Here I have collected density of states near the Fermi level, substitution energy and distance to the site's neighbours for 9 point defects in crystals that contain selenium. All values were calculated with r2SCAN+rVV10, using the unnamed code.

```
crystal,crystal structure,defect,DOS within 0.4 eV of the Fermi level (states/eV per atom),substitution energy (eV),mean distance to neighbours (Å)
V2Se,P4/nmm,"Br-doped, cell of 24 atoms",0.8,0.81,2.63
PdSe2,Pa-3,"As-doped, cell of 24 atoms",0.5,-0.29,2.51
In2Ni3Se2,R-3m,"Pt-doped, cell of 28 atoms",0.5,-0.22,2.42
Zr3TiTe7Se,P3m1,"I-doped, cell of 36 atoms",0.4,-0.49,3.00
HfTaSeS3,P3m1,"Y-doped, cell of 24 atoms",0.3,0.28,2.64
TiSe2,CdI2 type,"Mn-doped, cell of 27 atoms",0.3,2.03,2.50
PtSe2,CdI2 type,"Ir-doped, cell of 54 atoms",0.2,-0.01,2.49
Ge3Sb2Se6,R3m,"Si-doped, cell of 33 atoms",0.1,0.10,2.78
CdCu2SnTe2Se2,Fmm2,"Ag-doped, cell of 32 atoms",0.1,0.15,2.68
```

The highest substitution energy in the table belongs to Mn-doped TiSe2 (2.03 eV), the lowest to I-doped Zr3TiTe7Se (-0.49 eV). In this table I see no clear relation between density of states near the Fermi level and substitution energy. All defects are taken as neutral. Their energies refer to atoms exchanged with the pure elements.